**Table of defect formation energy and maximum gap near the Fermi level for point defects in crystals that contain scandium**

The table lists defect formation energy and maximum gap near the Fermi level for 8 point defects in crystals that contain scandium, calculated with PBEsol in GPAW.

```json
[
  {"crystal": "ScIn2Cu3O6", "crystal structure": "C2/m", "defect": "Sc-on-In antisite, cell of 36 atoms", "defect formation energy (eV)": -5.0, "max. gap near the Fermi level (eV)": 1.27},
  {"crystal": "ScAlCu2O4", "crystal structure": "C2/m", "defect": "Sc-on-Al antisite, cell of 32 atoms", "defect formation energy (eV)": -1.4, "max. gap near the Fermi level (eV)": 2.09},
  {"crystal": "ScCu3Se3", "crystal structure": "R-3", "defect": "Se interstitial, cell of 29 atoms", "defect formation energy (eV)": 1.9, "max. gap near the Fermi level (eV)": 0.39},
  {"crystal": "Sc2AlInN4", "crystal structure": "Pmm2", "defect": "In-on-Al antisite, −1.6% biaxial strain in the (001) plane, cell of 32 atoms", "defect formation energy (eV)": 2.7, "max. gap near the Fermi level (eV)": 1.27},
  {"crystal": "ScTaPb2O6", "crystal structure": "Amm2", "defect": "Pb vacancy, cell of 29 atoms", "defect formation energy (eV)": 3.8, "max. gap near the Fermi level (eV)": 1.74},
  {"crystal": "MgSc2Se4", "crystal structure": "spinel", "defect": "Mg vacancy, cell of 27 atoms", "defect formation energy (eV)": 4.1, "max. gap near the Fermi level (eV)": 1.17},
  {"crystal": "YScInN3", "crystal structure": "P3m1", "defect": "In-on-Sc antisite, cell of 24 atoms", "defect formation energy (eV)": 4.4, "max. gap near the Fermi level (eV)": 1.39},
  {"crystal": "YSc2InN4", "crystal structure": "Pmm2", "defect": "Ne interstitial, +2% biaxial strain in the (001) plane, cell of 33 atoms", "defect formation energy (eV)": 5.1, "max. gap near the Fermi level (eV)": 0.86}
]
```

The maximum gap near the Fermi level ranges from 0.39 eV for the Se interstitial in ScCu3Se3 to 2.09 eV for the Sc-on-Al antisite in ScAlCu2O4. The table shows no clear relation between maximum gap near the Fermi level and defect formation energy. The energies refer to neutral defects and to atoms taken from or returned to the pure elements.